This table covers 9 films that contain oxygen. Their work function, band gap and mean nearest-neighbour distance were calculated in VASP at the r2SCAN level.

| crystal | crystal structure | film | work function (eV) | band gap (eV) | mean nearest-neighbour distance (Å) |
|---|---|---|---|---|---|
| CrO2(100) | P4_2/mnm | 11.0 Å | 6.62 | 0.00 | 1.8546 |
| IrRuO4(100) | P-42_1m | 4.5 Å | 5.94 | 0.00 | 1.9094 |
| RuWO4(100) | Cmmm | 6.8 Å | 5.85 | 0.00 | 1.8957 |
| RuO2(100) | rutile | 11.2 Å | 5.82 | 0.00 | 1.9213 |
| CdO(110) | rock salt | 8.3 Å | 4.91 | 0.00 | 2.2968 |
| Ag2PdO2(100) | Immm | 9.2 Å | 4.86 | 0.00 | 2.1277 |
| MgZnCdO3(100) | P2_1/m | 5.5 Å | 4.02 | 0.00 | 2.0118 |
| Sc2CO(10-10) | R-3m | 3.7 Å | 3.26 | 0.00 | 2.0930 |
| HfWO4(010) | Cmmm | 13.9 Å | 3.24 | 0.00 | 1.9950 |

In this set, the mean nearest-neighbour distance is largest for CdO(110) (2.2968 Å) and smallest for CrO2(100) (1.8546 Å). Crystals with a larger mean nearest-neighbour distance tend to have a smaller work function. Compare CdO(110) and HfWO4(010): CdO(110) has the larger mean nearest-neighbour distance, 2.2968 Å against 1.9950 Å, yet its work function of 4.91 eV is larger than the 3.24 eV found for HfWO4(010).